For 12 point defects in crystals that contain oxygen, we calculated the change in volume per atom, distance to the site's neighbours and maximum gap near the Fermi level with PBE+D3(BJ), using the unnamed plane-wave code, and the results are collected in the table below.

```
crystal    crystal structure                      defect  change in volume (%)  mean distance to neighbours (Å)  max. gap near the Fermi level (eV)
MgZnH4O4                C2/m  Sb-doped, cell of 40 atoms                   7.4                           2.3674                                 1.8
MgSnO2                    Cm   F-doped, cell of 32 atoms                   1.5                           2.3525                                 1.2
Te6Br2O11               Cmcm   S-doped, cell of 38 atoms                  -0.3                           3.5269                                 1.9
Bi2SO5                  Aem2  Sn-doped, cell of 32 atoms                   0.2                           2.5642                                 1.4
CdSn2O3                 C2/m  Cl-doped, cell of 36 atoms                   3.7                           2.8539                                 0.9
CrO3                    Ama2  Nb-doped, cell of 32 atoms                   0.8                           1.8689                                 1.3
NbI2O                     C2                    12.5% Ta                  -0.1                           1.9429                                 0.7
ZnSn3O4                 Pmm2  Cl-doped, cell of 32 atoms                   5.2                           2.3427                                 0.3
SnO                   Pmn2_1   N-doped, cell of 32 atoms                  -1.0                           2.1317                                 1.1
Bi2SeO5                 Aem2  Zn-doped, cell of 32 atoms                  -1.7                           1.9264                                 2.8
AsPO4                   Pnma  Si-doped, cell of 48 atoms                   0.9                           1.6384                                 4.5
V2O5                    Pmmn                    12.5% Sn                  -0.6                           2.0469                                 0.5
```

The maximum gap near the Fermi level ranges from 0.3 eV for Cl-doped ZnSn3O4 up to 4.5 eV for Si-doped AsPO4. The change in volume per atom does not follow the maximum gap near the Fermi level in any evident way across this set.